Point defects in crystals that contain silicon: calculated outward shift of the neighbours, maximum shift of a host atom and defect formation energy

We calculated the outward shift of the neighbours, maximum shift of a host atom and defect formation energy of 12 point defects in crystals that contain silicon with MACE-MPA-0 in MACE. The table gives the values.

```
crystal,crystal structure,defect,mean outward shift of neighbours (Å),max. shift of a host atom (Å),defect formation energy (eV)
SiGe,R-3m,"Si-on-Ge antisite, cell of 64 atoms",-0.04,0.04,0.0
Si4Ge3C,P-43m,"Si-on-Ge antisite, cell of 32 atoms",-0.04,0.04,-0.1
Si2GeSn,P3m1,"Si-on-Ge antisite, cell of 36 atoms",-0.04,0.04,0.0
Ti2CoNi2Si4,P3m1,"Ni-on-Co antisite, cell of 36 atoms",0.04,0.06,0.0
CoNiSi4,R-3m,"Si-on-Ni antisite, cell of 24 atoms",0.09,0.09,3.0
TiSi2,Cmcm,"Si vacancy (8-fold site), cell of 29 atoms",-0.01,0.09,1.0
LaSi2,I4_1/amd,"Si vacancy, cell of 29 atoms",-0.08,0.11,-0.7
Ti4ZnSiC2,P-6m2,"Ti vacancy (site 2 of 2), cell of 31 atoms",0.08,0.19,4.2
Si4SnC5,Cm,"C vacancy (site 3 of 5), cell of 29 atoms",0.03,0.20,1.1
Si5Ge3Sn6,Cm,"Sn-on-Si antisite (next to 2 Si and 2 Sn), cell of 28 atoms",0.18,0.21,0.1
SiC,P6_3mc,"Si vacancy (site 2 of 3), cell of 47 atoms",0.17,0.22,6.2
Si7Ge,Cm,"Si vacancy (site 5 of 7), cell of 31 atoms",0.48,0.69,2.9
```

In this set, the outward shift of the neighbours was largest for the Si vacancy in Si7Ge, with 0.48 Å, and smallest for the Si vacancy in LaSi2, with -0.08 Å. The outward shift of the neighbours and the defect formation energy mostly rose together: crystals with a larger outward shift of the neighbours generally showed a higher defect formation energy. The tendency did not hold for the Sn-on-Si antisite in Si5Ge3Sn6 and the Ti vacancy in Ti4ZnSiC2. Although the outward shift of the neighbours of the Sn-on-Si antisite in Si5Ge3Sn6 was larger (0.18 Å, compared with 0.08 Å), its defect formation energy came out lower (0.1 eV, compared with 4.2 eV). A further deviation appeared when the Ni-on-Co antisite in Ti2CoNi2Si4 was compared with the Si vacancy in TiSi2. The defect formation energy of the Ni-on-Co antisite in Ti2CoNi2Si4 came out lower (0.0 eV against 1.0 eV), although the Ni-on-Co antisite in Ti2CoNi2Si4 had the larger outward shift of the neighbours (0.04 Å against -0.01 Å).